**Crystals that contain tantalum: mean nearest-neighbour distance and density**

For 10 crystals that contain tantalum, the table gives the mean nearest-neighbour distance and density as calculated with PET-MAD-S 1.6 using UPET 0.3.1. Mean atomic masses come from the chemical formulas, not from the calculations.

\begin{tabular}{lrrr}
\hline
crystal & mean nearest-neighbour distance (Å) & mean atomic mass (u) & density (g/cm³) \\
\hline
Ta2Zn4O9 (P-3c1) & 1.95 & 51.2 & 7.80 \\
ZrTaCo4Si4 (Cmmm) & 2.34 & 62.0 & 7.97 \\
Ta2O5 (Pbam) & 1.86 & 63.1 & 5.94 \\
YTaC2 (R-3m) & 2.32 & 73.5 & 9.18 \\
ZrTaC2 (P-6) & 2.16 & 74.0 & 9.13 \\
TaAgN2 (R-3m) & 2.09 & 79.2 & 9.77 \\
Ta2NbC3 (R32) & 2.26 & 81.8 & 11.69 \\
TaSiGe (P3\_212) & 2.61 & 93.9 & 10.36 \\
Ta2SnPbS4 (P-6m2) & 2.58 & 102.0 & 7.85 \\
HfTaAl2 (P3m1) & 2.85 & 103.4 & 9.52 \\
\hline
\end{tabular}

Crystals with a larger mean nearest-neighbour distance tend to have a higher mean atomic mass, though not in every case. ZrTaCo4Si4 has a larger mean nearest-neighbour distance than TaAgN2 (2.34 Å against 2.09 Å). Its mean atomic mass, at 62.0 u, is nevertheless lower than the 79.2 u of TaAgN2. HfTaAl2 has the largest mean nearest-neighbour distance in the table (2.85 Å). The smallest belongs to Ta2O5 (1.86 Å).